We calculate the densities of states near the Fermi level of 12 crystals of space group P6_3/mmc with r2SCAN, using the unnamed plane-wave code, and collect the results in the table below. You start from structures that were already relaxed with PBEsol. The formula alone fixes the mean atomic mass, so this column does not come from the calculations.

```
crystal	DOS within 0.2 eV of the Fermi level (states/eV per atom)	mean atomic mass (u)
SrCuP	0.072	60.7
MgCuP	0.077	39.6
ScP	0.122	38.0
CdCuP	0.255	69.0
Ti2InC	0.285	55.6
MoN	0.349	55.0
In3Ni	0.425	100.8
Ni2Si	0.535	48.5
Cr2GaC	0.710	46.4
V2Si	1.021	43.3
Ti2Ga	1.052	55.2
La	1.364	138.9
```

The density of states near the Fermi level is highest for La, at 1.364 states/eV per atom, and lowest for SrCuP, at 0.072 states/eV per atom. Knowing the density of states near the Fermi level of a crystal here tells you little about its mean atomic mass. The 4 crystals that contain phosphorus have a mean density of states near the Fermi level of 0.132 states/eV per atom. The others average 0.718 states/eV per atom.